Density and mean nearest-neighbour distance of crystals of space group P3m1

9 crystals of space group P3m1 with their density and mean nearest-neighbour distance, calculated with optB88-vdW in VASP. Unlike the other columns, mean atomic mass follows directly from the formula.

```
crystal	density (g/cm³)	mean nearest-neighbour distance (Å)	mean atomic mass (u)
PbC5	7.5	1.70	45
CaAlSiH	2.3	2.08	24
SrAlSiH	3.1	2.12	36
BaAlSiH	3.8	2.15	48
MnFeNi	8.9	2.39	56
Ga2InSbAs2	5.3	2.54	88
MoSnSeS3	5.0	2.54	65
AgAuPd2Sn	10.9	2.71	127
SnSbBr	5.4	3.01	107
```

The largest mean nearest-neighbour distance belongs to SnSbBr at 3.01 Å, the smallest mean nearest-neighbour distance to PbC5 at 1.70 Å. Mostly, a crystal with a larger mean nearest-neighbour distance also has a higher mean atomic mass. An exception is CaAlSiH: its mean nearest-neighbour distance is larger than that of PbC5 (2.08 Å against 1.70 Å), yet its mean atomic mass is lower (24 u against 45 u). In CaAlSiH 2.08 Å, SrAlSiH 2.12 Å, BaAlSiH 2.15 Å, one element moves down its group and mean nearest-neighbour distance rises at each step.